All band gap, electron affinity and ionisation energy values for the 12 films that contain sulfur below were calculated in SIESTA at the PBEsol level. The geometries were taken from an earlier relaxation with r2SCAN.

```
crystal           crystal structure    film  band gap (eV)  electron affinity (eV)  ionisation energy (eV)
Cu2GeS3(100)                   Imm2   3.7 Å           1.06                   4.026                   5.088
BaZrS3(100)                    Pnma  14.2 Å           1.15                   4.648                   5.795
NaS(11-20)                 P6_3/mmc  11.2 Å           1.17                   2.661                   3.836
CdHgTeS(11-20)                  R3m   6.7 Å           1.41                   3.939                   5.349
SrSnS2(010)                  P2_1/c  17.5 Å           1.51                   2.299                   3.813
Pb2SeS(100)                  P4/nmm   4.3 Å           1.59                   3.099                   4.685
Cd4Te2SeS(11-20)                R3m   6.6 Å           1.65                   3.877                   5.523
LaSO(110)                      Cmce  13.4 Å           1.73                   1.627                   3.357
Zn5TeSeS3(010)                 Imm2   7.9 Å           1.75                   3.489                   5.242
Cd5SeS4(11-20)                  R3m   6.2 Å           1.88                   3.979                   5.862
BaSnS2(010)                  P2_1/c  12.1 Å           1.90                   1.750                   3.654
CsLuS2(11-20)                  R-3m   7.9 Å           2.41                   1.545                   3.957
```

Of all the crystals in the table, Cd5SeS4(11-20) shows the highest ionisation energy (5.862 eV) and LaSO(110) the lowest (3.357 eV). The electron affinity and the ionisation energy tend to rise together: where the electron affinity is larger, the ionisation energy is mostly higher too.

The tendency does not hold for every pair. Cu2GeS3(100) has the larger electron affinity (4.026 eV against 3.877 eV for Cd4Te2SeS(11-20)), yet its ionisation energy of 5.088 eV is lower than that of Cd4Te2SeS(11-20), at 5.523 eV. A further exception concerns SrSnS2(010) and CsLuS2(11-20): SrSnS2(010) has the larger electron affinity of the two, 2.299 eV against 1.545 eV, yet its ionisation energy is lower than that of CsLuS2(11-20), with 3.813 eV compared with 3.957 eV. Among the 3 crystals that contain cadmium, the ionisation energy averages 5.578 eV, whereas the others give a mean of 4.381 eV.